Calculations with PBE in VASP provided the density and volume per atom for the 7 crystals of space group P4/mmm that contain selenium in the following table. Unlike the other columns, the mean atomic mass follows from the formula alone and was not calculated.

| crystal | mean atomic mass (u) | density (g/cm³) | volume per atom (Å³) |
|---|---|---|---|
| Si3Bi2TeSe2 | 98 | 6.6 | 24.61 |
| MgTl2Se2 | 118 | 6.1 | 32.31 |
| GeSb4Se | 106 | 6.1 | 29.17 |
| SbSe2 | 93 | 5.7 | 27.31 |
| GaSe4 | 77 | 5.2 | 24.65 |
| Mn2RuSe4 | 75 | 4.9 | 25.38 |
| Zn4SeO3 | 49 | 4.1 | 19.76 |

For volume per atom, the extremes are MgTl2Se2 with 32.31 Å³ and Zn4SeO3 with 19.76 Å³. Crystals with a larger volume per atom mostly have a higher mean atomic mass as well. For Mn2RuSe4 and Si3Bi2TeSe2, the tendency is reversed. Although Mn2RuSe4 has the larger volume per atom (25.38 Å³ against 24.61 Å³), its mean atomic mass of 75 u is lower than that of Si3Bi2TeSe2, 98 u.